### Table of change in volume per atom and distance to the site's neighbours, point defects in crystals that contain carbon

For 10 point defects in crystals that contain carbon, the change in volume per atom and distance to the site's neighbours were calculated with CHGNet 0.3.0 in the chgnet package. The values are given below.

```
crystal	crystal structure	defect	change in volume (%)	mean distance to neighbours (Å)
Si3C	C2/m	12.5% B	1.04	1.583
HfTiCN	R-3m	25% B	1.55	2.326
TaCrMoC3	P3m1	11.1% V, +1% biaxial strain in the (0001) plane	-0.32	2.164
Si2C3	R-3m	16.7% B	2.54	1.948
SiCO4	I4_1md	25% Ga	0.68	1.745
Ti2TaSiC2	P3m1	16.7% Ga	0.76	2.741
ZrVCN	P3m1	11.1% P	2.63	2.401
TiSi2C3	P6_3mc	16.7% N	-0.34	1.962
Al4CO4	Cmc2_1	3.12% S	0.62	2.272
Hf2TiC3	P-3m1	Mo-doped, cell of 24 atoms	-0.21	2.223
```

The largest distance to the site's neighbours in the table is found for Ti2TaSiC2 with 16.7% Ga (2.741 Å), the smallest for Si3C with 12.5% B (1.583 Å). Sorting by the change in volume per atom gives no clear ordering of the distance to the site's neighbours. Mean distance to the site's neighbours: 2.313 Å for the 4 crystals that contain titanium, 2.019 Å for all others.